**Calculated change in volume per atom and gap between filled and empty levels for point defects in crystals that contain niobium**

The table lists the change in volume per atom and gap between filled and empty levels of 10 point defects in crystals that contain niobium, all calculated with r2SCAN+rVV10 in the unnamed plane-wave code.

```
crystal     crystal structure                      defect  change in volume (%)  gap between filled and empty levels (eV)
NbInO4                   P2/c  Ge-doped, cell of 24 atoms                 -2.86                                     0.000
Nb2FePtSn2              I-42d   P-doped, cell of 24 atoms                 -1.90                                     0.000
NbGa2SbO8                  Cm  Si-doped, cell of 48 atoms                 -0.57                                     0.000
Nb2O5                    C2/c  Sb-doped, cell of 42 atoms                 -0.35                                     3.137
TaNbO5                     Pm  Cl-doped, cell of 28 atoms                  0.70                                     0.000
LiNbO3                    R3c  Cu-doped, cell of 40 atoms                  0.84                                     1.620
NbGaO4                   C2/m  Pb-doped, cell of 36 atoms                  4.28                                     0.448
Sr2NbAlO6               Fm-3m  Pb-doped, cell of 40 atoms                  5.50                                     0.000
KNbO3                    Amm2                     16.7% S                 13.82                                     1.153
LiNbO2               P6_3/mmc  Br-doped, cell of 32 atoms                 26.56                                     0.000
```

Knowing the change in volume per atom here tells you little about the gap between filled and empty levels. The change in volume per atom spans from Ge-doped NbInO4, at -2.86 %, to Br-doped LiNbO2, at 26.56 %.